We begin with a table of 12 films with (11-20) faces, giving the surface energy and mean nearest-neighbour distance of each as calculated with PET-MAD-S 1.6 in the program UPET.

| crystal | crystal structure | film | surface energy (J/m²) | mean nearest-neighbour distance (Å) |
|---|---|---|---|---|
| LaCuO2(11-20) | R-3m | 3.8 Å | 0.774 | 1.8831 |
| ScZnInO4(11-20) | R3m | 5.1 Å | 1.321 | 1.9643 |
| HfTaN2(11-20) | P-6m2 | 4.5 Å | 2.817 | 2.0615 |
| GaInAsN(11-20) | R3m | 5.4 Å | 0.214 | 2.1429 |
| Ca2N(11-20) | R-3m | 5.4 Å | 0.974 | 2.2268 |
| GaAlP2(11-20) | P3m1 | 3.9 Å | 0.724 | 2.2869 |
| BeTe(11-20) | wurtzite | 4.0 Å | 0.350 | 2.3612 |
| ZnCu6(11-20) | R-3m | 6.4 Å | 1.742 | 2.4482 |
| Hg2TeSe(11-20) | P3m1 | 6.9 Å | 0.173 | 2.6743 |
| SnPbTeS(11-20) | R3m | 4.4 Å | 0.153 | 2.7507 |
| BiSb(11-20) | R3m | 11.2 Å | 0.580 | 2.9004 |
| ZrHf5(11-20) | P-6m2 | 7.9 Å | 2.050 | 3.0519 |

No clear tendency links the surface energies to the mean nearest-neighbour distances of these crystals. The surface energy is highest for HfTaN2(11-20) (2.817 J/m²) and lowest for SnPbTeS(11-20) (0.153 J/m²). Of the crystals listed, 3 contain tellurium. Their mean surface energy is 0.225 J/m², against 1.244 J/m² for the others.